Computed maximum zone-centre phonon frequency without LO shift, density, volume per atom and minimum optical phonon frequency for crystals that contain vanadium

The table below lists the maximum zone-centre phonon frequency without LO shift, density, volume per atom and minimum optical phonon frequency of 7 crystals that contain vanadium, calculated with MACE-MPA-0 in MACE 0.3.16.

| crystal | structure | max. phonon at Γ, no LO shift (cm⁻¹) | density (g/cm³) | volume per atom (Å³) | min. optical phonon at Γ (cm⁻¹) |
|---|---|---|---|---|---|
| V4Mn3PbO12 | Im-3 | 443.9 | 5.822 | 10.949 | −236.0 |
| VZn4AlO8 | P2/m | 696.9 | 5.214 | 10.634 | −199.7 |
| TaNb2VC3 | R3m | 630.5 | 9.068 | 11.870 | 78.0 |
| VSnO2 | R-3m | 421.0 | 5.931 | 14.114 | 57.3 |
| Li4VCO6 | C2 | 1426.2 | 2.517 | 10.263 | 11.1 |
| V2TeSe | C2/m | 228.6 | 6.769 | 18.916 | −47.8 |
| Hf2VRh | P4/mmm | 219.1 | 11.981 | 17.700 | 75.7 |

The volume per atom ranges from 10.263 Å³ for Li4VCO6 up to 18.916 Å³ for V2TeSe. Crystals with a higher maximum zone-centre phonon frequency without LO shift mostly have a smaller volume per atom. Not every pair follows this. For TaNb2VC3 and V4Mn3PbO12 the maximum zone-centre phonon frequency without LO shift is 630.5 cm⁻¹ and 443.9 cm⁻¹, and the volume per atom is 11.870 Å³ and 10.949 Å³, so TaNb2VC3 has the higher maximum zone-centre phonon frequency without LO shift but the larger volume per atom. Mean volume per atom: 11.490 Å³ for the 4 crystals that contain oxygen, 16.162 Å³ for all others.

Negative entries here are imaginary frequencies written as negative numbers. Each one shows that the structure is not stable in this form.